### Computed maximum zone-centre phonon frequency without LO shift, density, minimum optical phonon frequency and product of resistivity and mean free path of crystals that contain copper

Using the unnamed code at the PBEsol level, we obtain the maximum zone-centre phonon frequency without LO shift, density, minimum optical phonon frequency and product of resistivity and mean free path of 20 crystals that contain copper, listed in the table.

| crystal | max. phonon at Γ, no LO shift (cm⁻¹) | density (g/cm³) | min. optical phonon at Γ (cm⁻¹) | resistivity × mean free path (×10⁻¹⁶ Ω m²) |
|---|---|---|---|---|
| AlCuRu2 (Heusler) | 339.2 | 9.46 | 154.8 | 5.3 |
| TiCu3 (Cu3Au type) | 238.3 | 7.71 | 137.5 | 6.7 |
| Cu2RuMo (P4/mmm) | 258.9 | 10.41 | 113.4 | 7.4 |
| InCuAg (half-Heusler) | 186.3 | 8.52 | 118.4 | 7.8 |
| Ta2CuRu (Cmmm) | 221.9 | 14.52 | 89.3 | 7.9 |
| NaCuSi (P6_3/mmc) | 351.8 | 3.25 | 65.3 | 8.5 |
| Al2CuRh (P3m1) | 371.6 | 6.58 | 92.1 | 8.6 |
| In2Cu3Ag (P3m1) | 215.9 | 9.04 | 41.4 | 8.7 |
| TiNbCu2 (P-6m2) | 248.0 | 7.75 | 75.1 | 9.1 |
| Ti3Cu2 (I4/mmm) | 298.1 | 6.26 | 152.9 | 9.1 |
| Cu2SnSb (P-6m2) | 228.7 | 8.20 | 102.7 | 9.8 |
| Nb2CuIr (Pmm2) | 231.4 | 12.11 | 75.0 | 9.9 |
| InCuAuSn (P3m1) | 208.4 | 10.26 | 91.9 | 10.5 |
| Al3NiCuPt (P4mm) | 366.7 | 8.49 | 88.8 | 10.6 |
| TiAlCoCu (P4mm) | 324.4 | 6.47 | 149.3 | 11.1 |
| InCuAuSb (P3m1) | 208.1 | 10.18 | 84.0 | 11.9 |
| CuPt4Ir (I422) | 321.0 | 19.13 | −31.0 | 12.4 |
| NbAlCuAg (P4mm) | 327.0 | 8.08 | 123.6 | 14.3 |
| Cu2AgIr (I-4m2) | 223.2 | 13.20 | 130.1 | 16.3 |
| BaCuGe3 (I4mm) | 206.2 | 6.79 | 100.2 | 21.2 |

The product of resistivity and mean free path does not follow the minimum optical phonon frequency in any clear way across these crystals. Each negative frequency in the table represents an imaginary phonon frequency. Its presence tells us that the structure, in this form, is not stable. We do not establish here that all of these crystals can be made. Some of them exist only on paper.